For 9 crystals of three elements, the Young's modulus and elastic constant C12 below were calculated with PET-MAD-S 1.6 in UPET 0.3.1. Only the mean atomic mass is taken from the formula. The calculations do not supply it.

```
crystal	Young's modulus (GPa)	mean atomic mass (u)	C12 (GPa)
K2AlF5 (P4/mmm)	56	25.0	14.74
ZnSiO3 (R-3)	214	28.3	162.55
ZrSiC2 (P-4m2)	159	35.8	63.51
Ca2AsCl (P3m1)	27	47.6	22.19
TiNbSi2 (R-3m)	141	49.2	73.41
Al4SbAs3 (P-43m)	92	56.8	45.03
HfTa2C3 (P-3m1)	369	96.1	133.30
AlGaAu (R-3m)	74	97.9	78.64
ZnHg2Te3 (I-4m2)	42	141.6	22.32
```

The highest elastic constant C12 belongs to ZnSiO3, at 162.55 GPa, and the lowest elastic constant C12 to K2AlF5, at 14.74 GPa. As a tendency, the Young's modulus is higher where the elastic constant C12 is higher. Compare AlGaAu and ZrSiC2: AlGaAu has the higher elastic constant C12 (78.64 GPa, 63.51 GPa), but the lower Young's modulus (74 GPa, 159 GPa). Those that contain silicon, 3 in all, average 99.82 GPa in elastic constant C12. The remaining crystals average 52.70 GPa.